# Table of volume per atom and density for crystals that contain tin

For 8 crystals that contain tin I give here the volume per atom and density. The values come from my own calculations with PBE, run in VASP. I did not calculate the mean atomic mass: it follows from the formula alone.

| crystal | mean atomic mass (u) | volume per atom (Å³) | density (g/cm³) |
|---|---|---|---|
| Cu3Au4PdSn4 (C2/m) | 130 | 19.0 | 11.4 |
| Ru4Ge3Sn (R3) | 93 | 15.4 | 10.0 |
| Ni3Sn (Pmmn) | 74 | 13.0 | 9.4 |
| MgSnPb4Se6 (P2/m) | 120 | 28.2 | 7.1 |
| SiGe4SnN8 (I-4) | 39 | 11.9 | 5.5 |
| SiGeSn4As8 (Pm) | 84 | 29.6 | 4.7 |
| SiSn (Pm) | 73 | 27.8 | 4.4 |
| Mg2SnP2 (P-4m2) | 46 | 21.4 | 3.6 |

A higher density mostly goes with a higher mean atomic mass in this table. SiGe4SnN8 has a higher density than SiSn (5.5 g/cm³ against 4.4 g/cm³), yet its mean atomic mass is lower: 39 u against 73 u.

The lower density of SiSn comes from its larger volume per atom, 27.8 Å³ compared with 11.9 Å³ for SiGe4SnN8, which outweighs the heavier atoms. A mean density of 4.9 g/cm³ for the 3 crystals that contain silicon stands against a mean of 8.3 g/cm³ for all others. No crystal here exceeds the density of Cu3Au4PdSn4, which is 11.4 g/cm³, and none falls below that of Mg2SnP2, which is 3.6 g/cm³.